## Distance to the site's neighbours and change in volume per atom of point defects in crystals that contain niobium

All values in this table were calculated with r2SCAN, using VASP 6.6.1. It covers the distance to the site's neighbours and change in volume per atom of 8 point defects in crystals that contain niobium.

| crystal | crystal structure | defect | mean distance to neighbours (Å) | change in volume (%) |
|---|---|---|---|---|
| Nb3Sn | Pm-3n | 8.33% Zr | 3.13 | 1.572 |
| Nb3Ge | Pm-3n | 12.5% Bi | 2.98 | 1.651 |
| NbMo2 | P-3m1 | 16.7% Ta | 2.78 | 0.108 |
| Nb3Ga2 | P4/mbm | 25% Si | 2.64 | −1.293 |
| NbCrAlC | P6_3mc | Ge-doped, cell of 32 atoms | 2.43 | 3.882 |
| TiNbC2 | R-3m | P-doped, cell of 28 atoms | 2.38 | 3.349 |
| TaNbN2 | P-3m1 | 12.5% S | 2.37 | 5.433 |
| LiNbO2 | P6_3/mmc | P-doped, cell of 32 atoms | 2.32 | 5.708 |

A larger distance to the site's neighbours mostly went together with a smaller change in volume per atom. Against the tendency, Nb3Sn with 8.33% Zr shows a larger distance to the site's neighbours than Nb3Ga2 with 25% Si (3.13 Å vs. 2.64 Å), while its change in volume per atom is larger (1.572 % vs. −1.293 %). Of all entries, P-doped LiNbO2 had the largest change in volume per atom (5.708 %) and Nb3Ga2 with 25% Si the smallest (−1.293 %).